**Calculated formation energy and band gap of crystals of space group Amm2 that contain aluminium**

For this exercise, 13 crystals of space group Amm2 that contain aluminium were calculated with PBEsol in CP2K, and the table gives their formation energy and band gap. Unlike the other columns, the mean atomic mass comes straight from the formula and not from the calculations. Calculations of this kind do not tell us whether all of these crystals can be made. Some of them exist only on paper.

\begin{tabular}{lrrr}
\hline
crystal & formation energy (eV/atom) & band gap (eV) & mean atomic mass (u) \\
\hline
Sc2AlIn3N6 & -0.7215 & 1.202 & 45.4 \\
Al2B2AsN3 & -0.3716 & 0.000 & 24.1 \\
Al2In2SbP3 & -0.2769 & 0.423 & 62.3 \\
KHf2AlO6 & -2.9434 & 3.149 & 51.9 \\
Al10GaInAs12 & -0.3850 & 1.284 & 56.4 \\
Al2GaInAs3P & -0.3288 & 0.312 & 61.8 \\
TiNbAl2 & -0.3432 & 0.000 & 48.7 \\
TiAl2Mo & -0.2342 & 0.000 & 49.4 \\
TiTaAl2 & -0.3070 & 0.000 & 70.7 \\
AlGa2InP4 & -0.3861 & 1.017 & 50.6 \\
KZr2AlO6 & -2.8386 & 3.229 & 34.5 \\
Al2B2SbN3 & -0.2434 & 0.000 & 29.9 \\
Al2GaInAs3N & -0.1914 & 0.000 & 59.7 \\
\hline
\end{tabular}

If we separate the 3 crystals that contain titanium from the rest, the mean band gap is 0.000 eV for the first group and 1.062 eV for the second. On the whole, the band gap decreases as the formation energy increases. Not every pair follows this. Although Al2In2SbP3 has a higher formation energy than Al2B2AsN3 (-0.2769 eV/atom against -0.3716 eV/atom), its band gap is larger (0.423 eV against 0.000 eV).